Table of outward shift of the neighbours, gap between filled and empty levels and defect formation energy for 11 point defects in crystals that contain sulfur. The calculations were done in the unnamed code with r2SCAN.

```
crystal     crystal structure                                                      defect  mean outward shift of neighbours (Å)  gap between filled and empty levels (eV)  defect formation energy (eV)
ThSO                   P4/nmm                                 O vacancy, cell of 23 atoms                                  0.05                                     0.536                           6.3
Zn4SeS3                  P3m1                   S vacancy (site 3 of 3), cell of 31 atoms                                 −0.23                                     1.520                           4.2
GeS                         –                   Ge-on-S antisite, sheet, cell of 32 atoms                                  0.12                                     0.949                           3.0
NbReMoS6                    –  S vacancy (next to 2 Mo and 1 Nb), sheet, cell of 26 atoms                                 −0.02                                     0.968                           2.9
TaCr3Ag2S8               R-3m         S vacancy (next to 1 Ag and 3 Cr), cell of 27 atoms                                 −0.41                                     0.588                           2.6
CdHgSeS                  P3m1                         Se-on-Hg antisite, cell of 36 atoms                                  0.09                                     0.412                           1.9
In4Te5S                    Cm                  Te vacancy (site 2 of 3), cell of 29 atoms                                  0.06                                     0.814                           1.8
Hf3SnSe2S6                  –                         Se vacancy, sheet, cell of 35 atoms                                  0.19                                     0.863                           1.4
SiS2                    I-42d                                 S vacancy, cell of 23 atoms                                 −0.33                                     3.086                           1.4
Zn2Cd5Se6S                R3m           Cd-on-Zn antisite (site 2 of 2), cell of 42 atoms                                  0.15                                     1.135                           0.0
In5AgSe4S4              P-42m                          S-on-Se antisite, cell of 28 atoms                                 −0.04                                     0.654                          −0.1
```

The gap between filled and empty levels runs from 0.412 eV for the Se-on-Hg antisite in CdHgSeS up to 3.086 eV for the S vacancy in SiS2. In this table, defect formation energy and gap between filled and empty levels don't show any clear relation. We treat the defects as neutral and give their energies for exchange of atoms with the pure elements.